**Exercise: elastic constant C12 and density across crystals of space group P3m1**

In this exercise we work with 9 crystals of space group P3m1, whose elastic constant C12 and density were computed at the PET-OMat-S level in UPET 0.3.1. Only the mean atomic mass was obtained without calculation, simply from the formula.

| crystal | C12 (GPa) | density (g/cm³) | mean atomic mass (u) |
|---|---|---|---|
| NiRhRu | 157.5 | 11.2 | 87.6 |
| ZrTi2CN2 | 141.8 | 5.9 | 37.8 |
| CoRh | 138.1 | 10.6 | 80.9 |
| Co2AgRh | 126.5 | 10.1 | 82.2 |
| Zn2CdHgO4 | 74.6 | 7.1 | 63.5 |
| CoSnN2 | 72.5 | 6.5 | 51.4 |
| AlGa2P3 | 45.5 | 3.4 | 43.2 |
| Al2InSb2As | 30.8 | 4.5 | 81.2 |
| Al3BiSbAs | 30.0 | 4.7 | 81.1 |

As a rule, though not without exceptions, a higher elastic constant C12 goes together with a higher density in this table. Compare ZrTi2CN2 with Co2AgRh. With 141.8 GPa against 126.5 GPa, ZrTi2CN2 has the higher elastic constant C12, and still its density is lower: 5.9 g/cm³ against 10.1 g/cm³. Reading down the column, NiRhRu has the highest elastic constant C12, 157.5 GPa, and Al3BiSbAs the lowest, 30.0 GPa.